# Computed density, band gap, lattice parameter a and formation energy for crystals of space group P4/mcc

The density, band gap, lattice parameter a and formation energy given here for 10 crystals of space group P4/mcc are results of PBEsol calculations run in Quantum ESPRESSO.

| crystal | density (g/cm³) | band gap (eV) | a (Å) | formation energy (eV/atom) |
|---|---|---|---|---|
| Zr4AuP | 8.6 | 0.0 | 6.5531 | −0.77 |
| Nb4NiSn | 8.8 | 0.0 | 6.2797 | −0.05 |
| Sr2ZrTiO6 | 5.3 | 2.6 | 5.5986 | −3.31 |
| Sr2RuSnO6 | 6.5 | 0.0 | 5.6008 | −2.06 |
| Sr2TaGaO6 | 7.1 | 3.3 | 5.5415 | −2.84 |
| Nb4NiSi | 8.1 | 0.0 | 6.1654 | −0.40 |
| NbTe4 | 7.0 | 0.0 | 6.4900 | −0.32 |
| Ti4NiP | 5.4 | 0.0 | 5.9281 | −0.67 |
| ZrTiPb2O6 | 8.3 | 2.1 | 5.6366 | −2.45 |
| Sr2TiSnO6 | 5.8 | 2.7 | 5.5688 | −2.79 |

Among these crystals, the formation energy is highest for Nb4NiSn (−0.05 eV/atom) and lowest for Sr2ZrTiO6 (−3.31 eV/atom). In general, the band gap is smaller where the formation energy is higher. Compared with Sr2ZrTiO6, Sr2TaGaO6 goes against the tendency. Its formation energy is higher (−2.84 eV/atom against −3.31 eV/atom), but its band gap is larger (3.3 eV against 2.6 eV). The 5 crystals that contain oxygen have a mean formation energy of −2.69 eV/atom. The others have a mean formation energy of −0.44 eV/atom.